This table gives calculated values, not measured ones: the effective hole mass, mean nearest-neighbour distance, density and minimum direct gap of 7 crystals that contain selenium, obtained with r2SCAN in VASP.

| crystal | structure | hole mass (mₑ) | mean nearest-neighbour distance (Å) | density (g/cm³) | minimum direct gap (eV) |
|---|---|---|---|---|---|
| Cs3AuSe | P6_3/mmc | 3.072 | 3.5397 | 4.05 | 2.122 |
| NbCu3Se2S2 | Cmm2 | 0.682 | 2.3518 | 4.85 | 2.079 |
| Sn6Pb2Te2Se5S | Pm | 0.711 | 2.7592 | 6.33 | 1.112 |
| B2SeC | I-42d | 0.332 | 1.7755 | 4.74 | 1.060 |
| Zn4TeSe3 | P3m1 | 0.312 | 2.4754 | 5.37 | 1.039 |
| Ba2HfSe4 | I4/mmm | 0.766 | 2.7852 | 5.86 | 1.031 |
| TlAg3Se2 | C2/m | 0.348 | 2.7486 | 7.93 | 0.741 |

The table shows a tendency for the density to decrease as the minimum direct gap increases. Sn6Pb2Te2Se5S departs from this tendency: its minimum direct gap is larger than that of Zn4TeSe3 (1.112 eV against 1.039 eV), yet its density is higher (6.33 g/cm³ against 5.37 g/cm³).